**Table of density, net spin moment per atom and mean nearest-neighbour distance: crystals of space group C2/m**

Calculations with PBEsol in GPAW give the density, net spin moment per atom and mean nearest-neighbour distance of the 7 crystals of space group C2/m collected in the table. Unlike the other columns, the mean atomic mass was not calculated but taken from the formula.

| crystal | density (g/cm³) | net moment per atom (μB) | mean atomic mass (u) | mean nearest-neighbour distance (Å) |
|---|---|---|---|---|
| NbMnSi2Pb2 | 9.02 | 0.54 | 103.1 | 2.698 |
| TaMnSi2Pb2 | 10.27 | 0.54 | 117.7 | 2.697 |
| FeCo2Se4 | 7.55 | 0.19 | 69.9 | 2.349 |
| ZrVCo4Si4 | 6.41 | 0.05 | 49.0 | 2.313 |
| Ca3MnO4 | 3.87 | 0.62 | 29.9 | 2.310 |
| TaFePb2O6 | 9.78 | 0.50 | 74.7 | 2.110 |
| VMnInB2 | 7.52 | 0.07 | 48.5 | 2.075 |

By and large, density and mean atomic mass rise together in this table, with a higher density usually meaning a higher mean atomic mass. The tendency has exceptions. One is TaFePb2O6, which has a higher density than NbMnSi2Pb2 (9.78 g/cm³ against 9.02 g/cm³) but a mean atomic mass of 74.7 u, lower than the 103.1 u of NbMnSi2Pb2. NbMnSi2Pb2 falls below TaFePb2O6 in density despite its heavier atoms, because its volume per atom of 18.97 Å³ exceeds that of TaFePb2O6, 12.68 Å³, and density is the ratio of mean atomic mass to volume per atom. Of all the crystals listed, TaMnSi2Pb2 has the highest density (10.27 g/cm³) and Ca3MnO4 the lowest (3.87 g/cm³).